## Calculated volume per atom and Debye temperature for crystals with the zinc-blende structure

The values in the following table are volume per atom and Debye temperature for 11 crystals with the zinc-blende structure, all computed with PW91 in VASP 6.6.1.

| crystal | volume per atom (Å³) | elastic Debye temperature (K) |
|---|---|---|
| SiC | 10.5 | 1150.36 |
| AlN | 10.6 | 926.23 |
| BAs | 14.0 | 671.22 |
| SiGe | 22.1 | 445.91 |
| AlAs | 23.5 | 385.13 |
| GaAs | 23.7 | 325.35 |
| InAs | 29.6 | 231.49 |
| CdS | 26.1 | 219.06 |
| CuCl | 19.9 | 198.55 |
| CuI | 28.1 | 179.00 |
| HgS | 27.1 | 164.09 |

There is a tendency for the volume per atom to go down as the Debye temperature goes up, with some exceptions. Compare GaAs and CuCl: Debye temperature 325.35 K and 198.55 K, volume per atom 23.7 Å³ and 19.9 Å³. Here the crystal with the higher Debye temperature has the larger volume per atom, against the trend. Comparing InAs with HgS gives one more exception. The volume per atom of InAs is larger than that of HgS (29.6 Å³ and 27.1 Å³), even though InAs has the higher Debye temperature (231.49 K and 164.09 K). When one element is replaced by the next one down its group, the volume per atom goes up every time: BAs 14.0 Å³, AlAs 23.5 Å³, GaAs 23.7 Å³, InAs 29.6 Å³. With PW91, calculated volumes tend to be slightly larger than measured ones. The densities are therefore slightly too low.